Using GPAW 26.7.0 with LDA, the band gaps were calculated for 6 crystals of space group R3 that contain oxygen. The table shows the results. The crystal structures were relaxed beforehand with rev-vdW-DF2, a different method from the one used for these values. Mean atomic masses come straight from the formula, not from the calculations.

| crystal | mean atomic mass (u) | band gap (eV) |
|---|---|---|
| MgHf2GeO6 | 55.0 | 2.94 |
| WSiSnO6 | 47.4 | 1.27 |
| MgGeSn2O6 | 43.0 | 1.82 |
| MoSiSnO6 | 37.6 | 0.00 |
| MgTi2GeO6 | 28.9 | 1.64 |
| MgSi2GeO6 | 24.9 | 2.92 |

The band gap and the mean atomic mass show no clear relation in this table.